For each of 9 crystals of space group Pm-3m, we calculated the lattice parameter a, density and maximum zone-centre phonon frequency without LO shift with PBE, using SIESTA 5.4.2.

```
crystal   a (Å)  density (g/cm³)  max. phonon at Γ, no LO shift (cm⁻¹)
Sc3TiN4  4.4425              4.5                                 557.2
Sc3SnC   4.5389              4.7                                 492.6
Ca3PbO   4.8773              4.9                                 278.5
Sc3SnN   4.4688              5.0                                 464.9
BaCd3S4  5.8185              5.1                                 317.9
ScGa3N4  4.3738              6.2                                 546.8
Lu3ScS4  5.3573              7.5                                 303.1
ScRu3C   4.0821              8.8                                 542.3
ZrRu3C   4.1004              9.8                                 527.7
```

Crystals with a larger lattice parameter a tend to have a lower maximum zone-centre phonon frequency without LO shift, though not without exceptions. The rule does not hold for every pair. Although Sc3TiN4 has the larger lattice parameter a (4.4425 Å, compared with 4.0821 Å for ScRu3C), its maximum zone-centre phonon frequency without LO shift of 557.2 cm⁻¹ is higher than the 542.3 cm⁻¹ of ScRu3C. The tendency fails for BaCd3S4 and Ca3PbO as well. Although BaCd3S4 is the one with the larger lattice parameter a, at 5.8185 Å versus 4.8773 Å, its maximum zone-centre phonon frequency without LO shift of 317.9 cm⁻¹ is higher than the 278.5 cm⁻¹ of Ca3PbO.